Effective hole mass, mean nearest-neighbour distance, density and maximum zone-centre phonon frequency without LO shift of crystals that contain caesium

Here we give the effective hole mass, mean nearest-neighbour distance, density and maximum zone-centre phonon frequency without LO shift of 8 crystals that contain caesium. The values come from PBE calculations in CP2K 2026.2. With PBE, calculated volumes tend to be a little larger than measured volumes, and densities a little lower.

| crystal | structure | hole mass (mₑ) | mean nearest-neighbour distance (Å) | density (g/cm³) | max. phonon at Γ, no LO shift (cm⁻¹) |
|---|---|---|---|---|---|
| CsAu | CsCl type | 0.227 | 3.8175 | 6.4 | 48 |
| Cs2Pb2I3Br3 | Pmmm | 0.150 | 3.3346 | 4.4 | 108 |
| CsPbBr3 | cubic perovskite | 0.165 | 3.2659 | 4.4 | 73 |
| CsPbCl3 | cubic perovskite | 0.209 | 3.1195 | 3.9 | 107 |
| CsLiICl | R3m | 1.167 | 3.1148 | 3.5 | 219 |
| Cs2AgAsCl6 | Fm-3m | 0.448 | 2.8043 | 3.7 | 247 |
| CsReSe4 | I4_1/amd | 0.758 | 2.5893 | 4.2 | 325 |
| CsLiTeO4 | I-4 | 2.881 | 2.0812 | 3.6 | 707 |

- The effective hole mass is largest for CsLiTeO4 (2.881 mₑ) and smallest for Cs2Pb2I3Br3 (0.150 mₑ).
- The effective hole mass and the mean nearest-neighbour distance tend to move in opposite ways. A larger effective hole mass usually comes with a smaller mean nearest-neighbour distance.
- CsPbBr3 and CsAu are a counterexample. With 0.227 mₑ against 0.165 mₑ, CsAu has the larger effective hole mass. But its mean nearest-neighbour distance is larger: 3.8175 Å, against 3.2659 Å for CsPbBr3.